We calculated the mean nearest-neighbour distance, density and formation energy of 8 crystals of two elements with PET-OMat-S. The calculations were run in UPET. The results are in the table.

```
crystal    structure  mean nearest-neighbour distance (Å)  density (g/cm³)  formation energy (eV/atom)
CoCu4           I4/m                               2.5301              9.0                        0.13
Rb5Ag3          P3m1                               3.5266              2.6                        0.10
Cu2Ir      CdI2 type                               2.5773             13.6                        0.06
NiIr2      CdI2 type                               2.5953             18.2                        0.02
Nb3Ge     Cu3Au type                               2.9095              8.4                       −0.18
TlSe     zinc blende                               2.9185              6.1                       −0.19
Pt2Bi3      P6_3/mmc                               2.8828             13.2                       −0.23
ZrAl2         P6/mmm                               2.7034              4.4                       −0.44
```

Rb5Ag3 has the largest mean nearest-neighbour distance in the table, at 3.5266 Å. CoCu4 has the smallest mean nearest-neighbour distance, at 2.5301 Å. There is a trend in the table. Crystals with a higher density tend to have a smaller mean nearest-neighbour distance. The trend does not hold for NiIr2 and CoCu4. NiIr2 has a density of 18.2 g/cm³ and CoCu4 one of 9.0 g/cm³. Still, the mean nearest-neighbour distance of NiIr2 is larger: 2.5953 Å against 2.5301 Å.